UPET was used with PET-OMat-S to calculate the change in volume per atom and distance to the site's neighbours of the 8 iron-doped crystals tabulated below.

| crystal | crystal structure | defect | change in volume (%) | mean distance to neighbours (Å) |
|---|---|---|---|---|
| Cs2PtI6 | Fm-3m | Fe-doped, cell of 36 atoms | −1.2 | 2.6936 |
| GaIn2SbP2 | P3m1 | Fe-doped, cell of 24 atoms | −1.8 | 2.4022 |
| AlGa3InAs5 | R3m | Fe-doped, cell of 30 atoms | −0.7 | 2.4234 |
| Al2Cu | P-3m1 | Fe-doped, cell of 27 atoms | −0.9 | 2.6937 |
| Li9Al4 | C2/m | Fe-doped, cell of 26 atoms | −1.1 | 2.9109 |
| V3Co | Pm-3n | Fe-doped, cell of 32 atoms | 0.0 | 2.5902 |
| Rh3Si2 | P-3m1 | Fe-doped, cell of 30 atoms | −0.9 | 2.6423 |
| In2S3 | R-3c | Fe-doped, cell of 40 atoms | −1.2 | 2.5394 |

Of the crystals listed, Fe-doped GaIn2SbP2 has the smallest distance to the site's neighbours (2.4022 Å) and Fe-doped Li9Al4 the largest (2.9109 Å). Within this table, change in volume per atom and distance to the site's neighbours show no clear relationship. Averaged over the 3 entries that contain indium, the distance to the site's neighbours is 2.4550 Å, compared with 2.7061 Å for the rest.